Comparing work function, mean nearest-neighbour distance and surface energy across films with (100) faces

Here we look at 9 films with (100) faces. For each one the table gives work function, mean nearest-neighbour distance and surface energy, calculated with PBEsol using VASP 6.6.1.

| crystal | crystal structure | film | work function (eV) | mean nearest-neighbour distance (Å) | surface energy (J/m²) |
|---|---|---|---|---|---|
| Ta5Nb(100) | P2/m | 11.4 Å | 4.1 | 2.7104 | 2.9 |
| FeNi(100) | Pmmn | 6.3 Å | 4.3 | 2.3806 | 2.7 |
| ZrTi(100) | Pmmn | 10.7 Å | 3.2 | 2.8498 | 1.8 |
| Co2NiSi6(100) | I4/mmm | 3.8 Å | 4.8 | 2.2771 | 1.8 |
| Sc2Ni2Sn(100) | P4/mbm | 3.5 Å | 3.3 | 2.4759 | 1.6 |
| Pt2SiGe(100) | Pmn2_1 | 5.5 Å | 4.9 | 2.4062 | 1.5 |
| NiAs2(100) | Pnnm | 9.5 Å | 4.8 | 2.2805 | 1.4 |
| MoO2(100) | P4_2/mnm | 11.5 Å | 4.5 | 1.9361 | 1.4 |
| TiNbO4(100) | Imm2 | 7.8 Å | 3.4 | 1.8439 | 0.6 |

Of all the crystals here, ZrTi(100) has the largest mean nearest-neighbour distance, with 2.8498 Å. The smallest mean nearest-neighbour distance is found for TiNbO4(100), with 1.8439 Å. Compare the columns for surface energy and mean nearest-neighbour distance. Where the surface energy is higher, the mean nearest-neighbour distance is mostly larger too. Co2NiSi6(100) and Pt2SiGe(100) go against this tendency. Co2NiSi6(100) has the higher surface energy of the two (1.8 J/m² and 1.5 J/m²), but its mean nearest-neighbour distance of 2.2771 Å is smaller than that of Pt2SiGe(100), which is 2.4062 Å.